The values in the following table are outward shift of the neighbours, density of states near the Fermi level, maximum shift of a host atom and defect formation energy for 14 point defects in crystals that contain aluminium, all computed with PBE in the unnamed code.

| crystal | crystal structure | defect | mean outward shift of neighbours (Å) | DOS within 0.4 eV of the Fermi level (states/eV per atom) | max. shift of a host atom (Å) | defect formation energy (eV) |
|---|---|---|---|---|---|---|
| Ti3Al2W3C4 | P-3m1 | Ti vacancy (6-fold site), cell of 47 atoms | 0.0 | 0.401 | 0.052 | 5.6 |
| Al2Ga2AsN3 | Cm | Al vacancy (next to 4 N), cell of 31 atoms | 0.5 | 0.198 | 0.879 | 4.3 |
| Y2AlSi2 | Immm | Al-on-Y antisite, cell of 35 atoms | 0.0 | 0.433 | 0.082 | 2.8 |
| VAl3 | I4/mmm | Al-on-V antisite, cell of 36 atoms | 0.0 | 0.377 | 0.065 | 2.7 |
| Ti2AlGa | Pmmm | Ti vacancy, cell of 31 atoms | 0.0 | 0.845 | 0.100 | 1.7 |
| Al3FeCo4 | Im-3m | Co vacancy, cell of 31 atoms | -0.1 | 0.526 | 0.073 | 1.4 |
| Al2CoCu | P4/mmm | Cu-on-Al antisite, cell of 32 atoms | 0.0 | 0.419 | 0.060 | 0.9 |
| Al13Os4 | C2/m | Al vacancy (site 4 of 7), cell of 33 atoms | -0.1 | 0.326 | 0.569 | 0.8 |
| AlBSb2 | R3m | Al vacancy, cell of 27 atoms | -0.3 | 0.203 | 0.419 | 0.7 |
| V3Al3C4O4 | Pm | V vacancy (next to 2 C and 3 O), cell of 27 atoms | 0.1 | 0.214 | 0.218 | 0.6 |
| AlCu | C2/m | Al vacancy (next to 6 Al and 6 Cu), cell of 29 atoms | -0.1 | 0.244 | 0.143 | 0.6 |
| AlAg | R-3m | Al vacancy, cell of 31 atoms | 0.0 | 0.355 | 0.030 | 0.6 |
| AlCu3 | Fm-3m | Cu vacancy (next to 4 Al and 4 Cu), cell of 31 atoms | -0.1 | 0.290 | 0.141 | 0.4 |
| Al4Cu3 | C2/m | Al-on-Cu antisite (next to 7 Al and 5 Cu), cell of 35 atoms | 0.0 | 0.342 | 0.172 | 0.2 |

On the whole, the density of states near the Fermi level falls as the maximum shift of a host atom rises: where the maximum shift of a host atom is larger, the density of states near the Fermi level is mostly lower. Compare the Ti vacancy in Ti2AlGa and the Al vacancy in AlAg: maximum shift of a host atom 0.100 Å and 0.030 Å, density of states near the Fermi level 0.845 states/eV per atom and 0.355 states/eV per atom. Here the crystal with the larger maximum shift of a host atom has the higher density of states near the Fermi level, against the trend. Comparing the Co vacancy in Al3FeCo4 with the Ti vacancy in Ti3Al2W3C4 gives one more exception. The density of states near the Fermi level of the Co vacancy in Al3FeCo4 is higher than that of the Ti vacancy in Ti3Al2W3C4 (0.526 states/eV per atom and 0.401 states/eV per atom), even though the Co vacancy in Al3FeCo4 has the larger maximum shift of a host atom (0.073 Å and 0.052 Å). Of all entries, the Al vacancy in Al2Ga2AsN3 shows the largest maximum shift of a host atom (0.879 Å) and the Al vacancy in AlAg the smallest (0.030 Å). For the defect energies, the defects are neutral and the pure elements serve as the source and sink of atoms.